Below are 9 crystals that contain iron with their longitudinal speed of sound, elastic constant C33, Poisson's ratio and minimum optical phonon frequency. Every value comes from a PET-OMat-S calculation in UPET.

```json
[
  {"crystal": "MnFe2Co (P3m1)", "longitudinal speed of sound (km/s)": 5.7, "C33 (GPa)": 368, "Poisson's ratio": 0.12, "min. optical phonon at Γ (cm⁻¹)": 147.84},
  {"crystal": "MnFeNi3Ir3 (P-4m2)", "longitudinal speed of sound (km/s)": 4.7, "C33 (GPa)": 273, "Poisson's ratio": 0.22, "min. optical phonon at Γ (cm⁻¹)": 99.82},
  {"crystal": "MnFeCo2 (P4/mmm)", "longitudinal speed of sound (km/s)": 5.9, "C33 (GPa)": 238, "Poisson's ratio": 0.26, "min. optical phonon at Γ (cm⁻¹)": 162.63},
  {"crystal": "Sc2Fe17C3 (R-3m)", "longitudinal speed of sound (km/s)": 5.6, "C33 (GPa)": 249, "Poisson's ratio": 0.28, "min. optical phonon at Γ (cm⁻¹)": 115.61},
  {"crystal": "FeB2 (P6/mmm)", "longitudinal speed of sound (km/s)": 7.5, "C33 (GPa)": 168, "Poisson's ratio": 0.28, "min. optical phonon at Γ (cm⁻¹)": 181.65},
  {"crystal": "MnFe4Ni3Pd2 (P4mm)", "longitudinal speed of sound (km/s)": 5.6, "C33 (GPa)": 257, "Poisson's ratio": 0.30, "min. optical phonon at Γ (cm⁻¹)": 59.45},
  {"crystal": "FeNiIr2 (P-6m2)", "longitudinal speed of sound (km/s)": 5.2, "C33 (GPa)": 460, "Poisson's ratio": 0.31, "min. optical phonon at Γ (cm⁻¹)": 82.81},
  {"crystal": "MnFe6Ge (P4/mmm)", "longitudinal speed of sound (km/s)": 5.6, "C33 (GPa)": 196, "Poisson's ratio": 0.32, "min. optical phonon at Γ (cm⁻¹)": 123.04},
  {"crystal": "Fe5Co4Pd (P4/m)", "longitudinal speed of sound (km/s)": 5.3, "C33 (GPa)": 186, "Poisson's ratio": 0.37, "min. optical phonon at Γ (cm⁻¹)": 96.29}
]
```

Of all entries, FeB2 shows the highest minimum optical phonon frequency and MnFe4Ni3Pd2 the lowest minimum optical phonon frequency. As a rule, though not without exceptions, a higher longitudinal speed of sound goes with a higher minimum optical phonon frequency in this table.

The tendency does not hold for MnFe4Ni3Pd2 and MnFeNi3Ir3. The longitudinal speed of sound of MnFe4Ni3Pd2 is higher (5.6 km/s against 4.7 km/s), but its minimum optical phonon frequency is lower (59.45 cm⁻¹ against 99.82 cm⁻¹). A mean minimum optical phonon frequency of 80.69 cm⁻¹ holds for the 3 crystals that contain nickel, against 137.84 cm⁻¹ for the rest.